For 6 films with (110) faces, the density of states near the Fermi level, work function and surface energy were calculated with PBEsol in GPAW and are given in the table.

| crystal | crystal structure | film | DOS within 0.2 eV of the Fermi level (states/eV per atom) | work function (eV) | surface energy (J/m²) |
|---|---|---|---|---|---|
| WMo(110) | Cmme | 9.0 Å | 0.82 | 4.2 | 3.53 |
| ScAg(110) | CsCl type | 7.2 Å | 1.18 | 3.6 | 1.30 |
| Ti2Si3Ge(110) | C222_1 | 11.9 Å | 0.57 | 4.8 | 1.90 |
| NaAuPb(110) | Fmmm | 7.3 Å | 0.42 | 3.4 | 0.54 |
| TiAl(110) | P4/mmm | 5.9 Å | 1.24 | 4.1 | 1.87 |
| WMo3(110) | P4/mmm | 8.9 Å | 0.82 | 4.8 | 3.23 |

The tendency is clear but not strict: a higher surface energy usually means a larger work function. Compare WMo(110) with Ti2Si3Ge(110): surface energy 3.53 J/m² against 1.90 J/m², work function 4.2 eV against 4.8 eV. The surface energy of WMo(110) is higher, yet its work function is smaller. Of all entries, WMo(110) has the highest surface energy, at 3.53 J/m², and NaAuPb(110) the lowest, at 0.54 J/m².